Here we collect band gap, maximum zone-centre phonon frequency without LO shift and static permittivity of 12 crystals that contain potassium, each value calculated with PBEsol using Quantum ESPRESSO.

```
crystal                   band gap (eV)  max. phonon at Γ, no LO shift (cm⁻¹)  static relative permittivity
KAu3Se2 (P-3m1)                    0.82                                247.40                          13.7
KAgO2 (Cmcm)                       1.06                                589.83                           6.8
KAg2PS4 (I-42m)                    1.17                                518.49                          10.6
CsKMgTe2 (P-4m2)                   1.29                                227.45                           8.4
KIO3 (R3m)                         2.14                                700.71                          10.7
K2TeO3 (P-3)                       3.42                                733.39                           7.4
KZnF3 (cubic perovskite)           3.71                                423.02                           9.6
CsKBr2 (P-3m1)                     4.26                                124.18                           5.7
KBr (zinc blende)                  4.35                                121.69                           3.5
K3BrCl2 (P-3m1)                    4.53                                180.23                           5.3
KAlSiO4 (P6_3)                     4.56                               1101.05                           6.8
KSbF6 (Fm-3m)                      5.32                                622.01                           3.2
```

The static permittivity is highest for KAu3Se2 (13.7) and lowest for KSbF6 (3.2). The table shows the band gap mostly running against the static permittivity: higher static permittivity, smaller band gap.

Compare KZnF3 with KAgO2: the static permittivity of KZnF3 is higher (9.6 against 6.8), and still its band gap is larger, at 3.71 eV against 1.06 eV. Averaged over the 3 crystals that contain bromine, the static permittivity is 4.8, against 8.6 for the rest.